Crystals that contain carbon: band gaps

I ran revPBE+D3(BJ) calculations in CP2K for 8 crystals that contain carbon, and the table collects their band gaps. The mean atomic mass needs no calculation and follows directly from each formula.

```
crystal    structure  mean atomic mass (u)  band gap (eV)
RbBC7           Amm2                    20          0.432
CsBC7           Amm2                    25          0.422
Ge2CO2         I-4m2                    38          1.492
Sr2CN2Cl2       C2/m                    41          4.452
In2CS            R3m                    68          0.000
GeSn3C2         P3m1                    75          0.000
Pb2CO2         I-4m2                    92          0.000
GePb4C3        P-4m2                   117          0.000
```

I see a general tendency for a higher mean atomic mass to go with a smaller band gap. Sr2CN2Cl2 does not fit the trend. Compared with RbBC7, its mean atomic mass is higher (41 u against 20 u), while its band gap is larger (4.452 eV against 0.432 eV).